# Computed refractive index and minimum direct gap for crystals of space group C2/m

Using r2SCAN+D3(BJ)-ATM as implemented in the unnamed code, we computed the refractive index and minimum direct gap of 9 crystals of space group C2/m. The table below summarizes these values. All structures had previously been relaxed with r2SCAN, a different method from the one used for the properties. The column for mean atomic mass is derived from each formula and does not depend on the calculations.

```
crystal    long-wavelength refractive index  mean atomic mass (u)  minimum direct gap (eV)
LaNbO4                                2.033                 49.30                     4.07
Sc2Ge2O7                              1.891                 31.56                     5.17
Mg2TiGeO6                             2.100                 26.51                     2.85
NbAlO4                                1.974                 30.65                     4.27
Mg2GeSnO6                             1.932                 33.59                     3.20
YNbO4                                 1.994                 40.97                     4.36
Sc2S3                                 2.675                 37.22                     1.66
Mg2SiGeO6                             1.847                 24.53                     4.58
Ga2O3                                 1.942                 37.49                     3.05
```

Of all the entries, Sc2Ge2O7 reaches the largest minimum direct gap, 5.17 eV, whereas Sc2S3 shows the smallest, 1.66 eV. In general, the refractive index is lower where the minimum direct gap is larger, although the trend is not strict. Compare YNbO4 with Mg2GeSnO6. The minimum direct gap is larger for YNbO4 (4.36 eV against 3.20 eV), but the refractive index of YNbO4 is higher (1.994 against 1.932).